Below are 11 point defects in crystals that contain tellurium. For each, the table gives maximum gap near the Fermi level and distance to the site's neighbours as calculated with LDA in CP2K.

```
crystal	crystal structure	defect	max. gap near the Fermi level (eV)	mean distance to neighbours (Å)
Sn3TeSe8	–	P-doped, sheet, cell of 36 atoms	0.4	2.5533
Sb4Te3Se3	–	P-doped, sheet, cell of 20 atoms	0.5	2.6113
Sc2Ge2Te5	P-3m1	As-doped, cell of 36 atoms	0.3	2.7104
ZnCdTeSe	Pmm2	12.5% In	0.3	2.7548
GaAgTe2	I-42d	In-doped, cell of 32 atoms	0.2	2.7735
ZnTe	wurtzite	Sn-doped, cell of 36 atoms	0.6	2.9684
CdHg2Te3	Imm2	Bi-doped, cell of 30 atoms	0.3	3.0192
GeSb2Te4	–	12.5% Pb, sheet	0.5	3.1143
PbTe	rock salt	Sb-doped, cell of 32 atoms	0.3	3.1160
Sb2TeSe2	R3m	14.3% I, −1% biaxial strain in the (0001) plane	0.4	3.1517
BiSbTe3	–	14.3% Pb, sheet	0.5	3.1895
```

The distance to the site's neighbours of BiSbTe3 with 14.3% Pb is 3.1895 Å, the largest here. The distance to the site's neighbours of P-doped Sn3TeSe8 is 2.5533 Å, the smallest here. In this table, distance to the site's neighbours and maximum gap near the Fermi level show no clear relation.